We calculate the mean nearest-neighbour distance and band gap of 13 crystals of space group P4/nmm that contain oxygen with r2SCAN+D3(BJ) in VASP and collect the values in the table below. The mean atomic mass does not come from the calculations. It follows from the formula.

```
crystal    mean nearest-neighbour distance (Å)  band gap (eV)  mean atomic mass (u)
Cd2FeClO3                               2.1546           0.00                 52.02
BiBrO                                   2.6092           2.55                101.63
Sr2FeClO3                               2.2527           0.00                 44.93
LaCuSeO                                 2.4305           1.85                 74.36
SnO                                     2.2214           0.00                 67.35
BiIO                                    2.6849           1.93                117.29
ZnSnO2                                  2.0568           1.48                 54.02
LaIO                                    2.7529           3.78                 93.94
ZnSn2O3                                 2.1528           0.00                 58.47
Bi2Te2O                                 2.7167           0.63                137.83
CuSnO2                                  2.0060           0.00                 53.56
CdSnO2                                  2.2235           1.04                 65.78
BiClO                                   2.5582           3.01                 86.81
```

Crystals with a larger mean nearest-neighbour distance mostly have a higher mean atomic mass as well. Sr2FeClO3 and ZnSn2O3 go against this tendency: Sr2FeClO3 has the larger mean nearest-neighbour distance (2.2527 Å against 2.1528 Å), yet its mean atomic mass is lower (44.93 u against 58.47 u). LaIO has the largest mean nearest-neighbour distance in the table, 2.7529 Å, and CuSnO2 the smallest, 2.0060 Å. Along BiClO 2.5582 Å, BiBrO 2.6092 Å, BiIO 2.6849 Å, one element descends its group and the mean nearest-neighbour distance rises step by step.